**Density, transverse speed of sound and elastic constant C44 across a set of crystals that contain boron**

For this report, 10 crystals that contain boron were studied. Their density, transverse speed of sound and elastic constant C44, as calculated with PET-OMat-S in UPET 0.3.1, are shown in the table. The mean atomic mass is included for comparison. It is found from the formula rather than from the calculations.

| crystal | structure | mean atomic mass (u) | density (g/cm³) | transverse speed of sound (km/s) | C44 (GPa) |
|---|---|---|---|---|---|
| B2PN | R3m | 16.7 | 3.141 | 7.729 | 184 |
| BP | zinc blende | 20.9 | 2.955 | 7.111 | 169 |
| YB2 | P6/mmm | 36.8 | 5.060 | 5.395 | 164 |
| Al2InB5N8 | I-4m2 | 20.9 | 4.194 | 5.572 | 129 |
| Al4GaBN6 | P3m1 | 22.7 | 3.741 | 4.402 | 104 |
| LaB6 | Pm-3m | 29.1 | 4.717 | 5.081 | 82 |
| BPO4 | I-4 | 17.6 | 2.662 | 5.053 | 81 |
| GaB3SbAs3 | R3m | 56.1 | 5.340 | 3.564 | 60 |
| B2TeS2 | I4_1md | 42.7 | 4.154 | 3.657 | 51 |
| Ga4B3Sb7 | R3m | 83.1 | 5.581 | 2.458 | 31 |

- B2PN has the highest transverse speed of sound in the table (7.729 km/s), while the lowest transverse speed of sound belongs to Ga4B3Sb7 (2.458 km/s).
- On the whole, the elastic constant C44 tends to be higher where the transverse speed of sound is higher.
- Al2InB5N8 and YB2 go against this tendency. Al2InB5N8 has the higher transverse speed of sound of the two (5.572 km/s against 5.395 km/s), but its elastic constant C44 (129 GPa) is lower than that of YB2 (164 GPa).
- If the table is split, the 3 crystals that contain phosphorus give a mean transverse speed of sound of 6.631 km/s, and the remaining crystals give 4.304 km/s.